# Calculated band gap and maximum atomic spin moment of crystals that contain calcium

For this exercise I calculated the band gap and maximum atomic spin moment of 9 crystals that contain calcium with RPBE, running SIESTA 5.4.2, and collected the results in the table below. I took crystal structures that had already been relaxed with PBE. The mean atomic mass in the table is not a result of the calculations. It follows from the formula alone.

```
crystal     structure  band gap (eV)  max. spin moment of an atom (μB)  mean atomic mass (u)
CaMnSi         P4/nmm           0.00                              2.17                  41.0
CaIrO3           Cmcm           0.00                              0.29                  56.1
CaFe4Sb12        Im-3           0.00                              0.66                 101.4
CaFePbBiO6      F-43m           0.00                              2.61                  60.8
CaNbFePbO6      F-43m           0.20                              4.04                  49.2
CaTaFePbO6      F-43m           0.35                              4.07                  58.0
Ca2TaFeO6        I4/m           0.45                              4.00                  41.3
CaMnO3         I4/mcm           0.57                              2.48                  28.6
CaLi2Mn3O8       R-3m           1.07                              2.78                  24.8
```

The 3 crystals that contain manganese have a mean band gap of 0.55 eV. For the others the mean is 0.17 eV. On the whole, mean atomic mass falls as band gap rises in this table, though not in every case. Not every pair fits. The mean atomic mass of CaTaFePbO6 is higher than that of CaMnSi (58.0 u against 41.0 u), although the band gap of CaTaFePbO6 is larger (0.35 eV against 0.00 eV).